Crystals of four elements and their band gaps

Below you'll find band gaps for 6 crystals of four elements. These are calculated values. I used PySCF with PW91. I didn't relax the structures with the method used here. They had been relaxed with rev-vdW-DF2 beforehand. The mean atomic mass follows from the formula alone. The calculations don't give it.

| crystal | structure | band gap (eV) | mean atomic mass (u) |
|---|---|---|---|
| Ge3SnSe2S2 | Pm | 0.8 | 69.83 |
| Ge2Sn2Se3S | Pm | 0.5 | 81.46 |
| GeSb2Te2Se2 | R3m | 0.3 | 104.18 |
| AlBAsN | P3m1 | 0.0 | 31.68 |
| GaBAsN | P3m1 | 0.0 | 42.37 |
| InBAsN | P3m1 | 0.0 | 53.64 |

The mean band gap is 0.5 eV for the 3 crystals that contain selenium. For all others it is 0.0 eV. Mean atomic mass and band gap tend to go together. Where the mean atomic mass is higher, the band gap is usually larger too. Compare GeSb2Te2Se2 with Ge3SnSe2S2. GeSb2Te2Se2 has a higher mean atomic mass (104.18 u against 69.83 u). Its band gap, though, is smaller: 0.3 eV against 0.8 eV.